## Table of band gap and electron affinity for films with (010) faces

Calculations with HSE03, carried out in VASP, gave the band gap and electron affinity of 7 films with (010) faces shown in the table. Prior to these calculations, the structures were relaxed with r2SCAN.

| crystal | crystal structure | film | band gap (eV) | electron affinity (eV) |
|---|---|---|---|---|
| SiGeSnN4(010) | P2_1/m | 4.7 Å | 0.763 | 5.5 |
| GaIn2Sb3(010) | Imm2 | 20.3 Å | 0.649 | 4.0 |
| AlGa2B3N6(010) | Cm | 4.3 Å | 1.655 | 3.9 |
| Al2InSb3(010) | Imm2 | 13.3 Å | 1.030 | 4.0 |
| TiSiO4(010) | Cmmm | 9.4 Å | 1.782 | 6.4 |
| YScN2(010) | C2/m | 9.9 Å | 1.450 | 2.1 |
| Sc4AlN5(010) | Immm | 8.9 Å | 1.238 | 2.8 |

A comparison of the electron affinity with the band gap revealed no systematic connection for these crystals.